## Table of density of states near the Fermi level and change in volume per atom for point defects in crystals that contain silicon

Each row gives one of 14 point defects in crystals that contain silicon, with the density of states near the Fermi level and change in volume per atom calculated with PBEsol in the unnamed plane-wave code.

| crystal | crystal structure | defect | DOS within 0.4 eV of the Fermi level (states/eV per atom) | change in volume (%) |
|---|---|---|---|---|
| Si3C2 | Cm | 8.33% B | 0.0 | -3.943 |
| CoNiSi4 | P4/mmm | Fe-doped, cell of 24 atoms | 0.3 | -0.186 |
| PtSi | Pnma | In-doped, cell of 32 atoms | 0.3 | 2.108 |
| Ni3IrSi4 | Pm | 12.5% Al | 0.3 | 0.510 |
| TiTaSi2Ge2 | C2 | Sc-doped, cell of 36 atoms | 0.3 | 0.804 |
| ZrHfTi2Si8 | Cm | Ta-doped, cell of 24 atoms | 0.3 | 0.539 |
| CoAuSi2 | Pmn2_1 | 12.5% Cu | 0.4 | -1.490 |
| HfTi3Si4 | Pm | Ta-doped, cell of 32 atoms | 0.4 | -0.871 |
| Ni4Si3Ge | R3 | Pb-doped, cell of 32 atoms | 0.4 | 3.181 |
| Sc4Ir7Si6 | Im-3m | Mg-doped, cell of 34 atoms | 0.4 | -0.231 |
| Ti2PtIrSi4 | Pm | Zr-doped, cell of 32 atoms | 0.5 | 1.224 |
| HfNi2Si2 | I4/mmm | As-doped, cell of 45 atoms | 0.5 | 0.398 |
| Mo5Si3 | I4/mcm | 5% V | 0.6 | -0.657 |
| ThTc2Si2 | I4/mmm | Sn-doped, +1.6% biaxial strain in the (001) plane, cell of 25 atoms | 0.9 | 2.050 |

Pb-doped Ni4Si3Ge has the largest change in volume per atom in the table (3.181 %). The smallest belongs to Si3C2 with 8.33% B (-3.943 %). Sorting the table by density of states near the Fermi level leaves the change in volume per atom without a clear pattern.